### Density of states near the Fermi level, lattice parameter c and volume per atom across crystals of space group P2

Here we have 7 crystals of space group P2, and for each one the density of states near the Fermi level, lattice parameter c and volume per atom were calculated with PBE, using VASP.

```
crystal    DOS within 0.2 eV of the Fermi level (states/eV per atom)   c (Å)  volume per atom (Å³)
GeSn                                                            0.45  4.1737                23.880
TaVMoSi6                                                        0.40  4.6814                13.722
TiNbVSi6                                                        0.30  4.7143                13.915
HfVMoSi6                                                        0.35  4.7507                14.201
TaNbVSi6                                                        0.43  4.7550                14.117
HfNbVSi6                                                        0.28  4.8048                14.609
BaCaAl7Ga                                                       0.25  6.4114                22.512
```

Looking across the table, a higher density of states near the Fermi level tends to come with a smaller lattice parameter c. The tendency does not hold for every pair. TaNbVSi6 has the higher density of states near the Fermi level (0.43 states/eV per atom against 0.30 states/eV per atom for TiNbVSi6), yet its lattice parameter c of 4.7550 Å is larger than that of TiNbVSi6, at 4.7143 Å.

Usually PBE puts volumes slightly above the measured values, so densities end up slightly below them.